For 6 crystals that contain sulfur, the table gives the mean nearest-neighbour distance, elastic constant C12 and elastic constant C13 as PBEsol calculations in VASP yield them.

| crystal | structure | mean nearest-neighbour distance (Å) | C12 (GPa) | C13 (GPa) |
|---|---|---|---|---|
| Ni2SeS | P-6m2 | 2.39 | 140.95 | 112 |
| SO3 | R-3c | 1.68 | 5.74 | 91 |
| CdHgS2 | P3m1 | 2.53 | 52.94 | 44 |
| MgCd2SeS2 | P3m1 | 2.52 | 45.07 | 40 |
| Na2CdSiS4 | I-42m | 2.33 | 40.96 | 30 |
| Sn2SeS | P4/mmm | 2.93 | 62.93 | 13 |

As a rule, the crystals with the larger mean nearest-neighbour distance also show the higher elastic constant C12. One exception involves CdHgS2 and Ni2SeS. Although CdHgS2 has the larger mean nearest-neighbour distance, with 2.53 Å against 2.39 Å, its elastic constant C12 of 52.94 GPa is lower than that of Ni2SeS, 140.95 GPa. Sn2SeS has the largest mean nearest-neighbour distance in the table, 2.93 Å, and SO3 the smallest, 1.68 Å.